Band gaps for a set of crystals of space group P4/nmm that contain oxygen

For 6 crystals of space group P4/nmm that contain oxygen, the table gives the band gaps as calculated with PBE. The calculations were run in SIESTA. The relaxation of the structures was done separately, with PBEsol, before these calculations. The mean atomic mass in the table is not a result of the calculations. It follows directly from the formula.

```
crystal     mean atomic mass (u)  band gap (eV)
NaAgO                       49.0            0.0
BaSrTiNbO6                  46.2            0.0
BaSrZrHfO6                  59.1            3.4
BaSrHfTiO6                  54.7            1.8
LaClO                       63.5            4.1
BaSrZrSnO6                  53.1            2.4
```

Crystals with a larger band gap mostly have a higher mean atomic mass as well. This does not hold for BaSrZrSnO6 and BaSrHfTiO6. Although BaSrZrSnO6 has a larger band gap, 2.4 eV against 1.8 eV, its mean atomic mass of 53.1 u is lower than the 54.7 u of BaSrHfTiO6.